Elastic constant C11 and volume per atom for a set of crystals of three elements

The entries in the table are the elastic constant C11 and volume per atom of 15 crystals of three elements, computed with PET-MAD-S 1.6 in UPET.

| crystal | structure | C11 (GPa) | volume per atom (Å³) |
|---|---|---|---|
| MgSiAs2 | R-3m | 141.02 | 18.82 |
| BaAlSn | P-6m2 | 86.90 | 32.49 |
| Ti3Al11W2 | P4mm | 154.12 | 15.33 |
| ZrTiC2 | P6_3mc | 211.65 | 13.33 |
| TiSiN2 | R-3m | 553.93 | 8.57 |
| Hf4AlN3 | P6_3/mmc | 329.70 | 13.60 |
| Al4GaN5 | R-3m | 555.68 | 8.47 |
| TiRuC | P-62m | 472.83 | 11.03 |
| Sr3SbN | Pm-3m | 104.85 | 27.76 |
| AlInS3 | R32 | 153.44 | 19.68 |
| W2SiB | P-6m2 | 366.42 | 13.02 |
| InIrP | half-Heusler | 172.91 | 18.55 |
| GaHgO2 | P6_3/mmc | 240.33 | 12.97 |
| Cd2SbI | P4/mmm | 51.38 | 29.06 |
| TiTaNb2 | Heusler | 145.44 | 17.90 |

Of the crystals listed, Al4GaN5 has the highest elastic constant C11, 555.68 GPa, and Cd2SbI the lowest, 51.38 GPa. As a rule, though not always, a crystal with a higher elastic constant C11 has a smaller volume per atom. BaAlSn and Cd2SbI go against this trend. BaAlSn has the higher elastic constant C11 of the two (86.90 GPa against 51.38 GPa), yet its volume per atom, 32.49 Å³, is larger than that of Cd2SbI, 29.06 Å³. If we separate the 4 crystals that contain nitrogen from the others, their mean elastic constant C11 is 386.04 GPa against 199.68 GPa.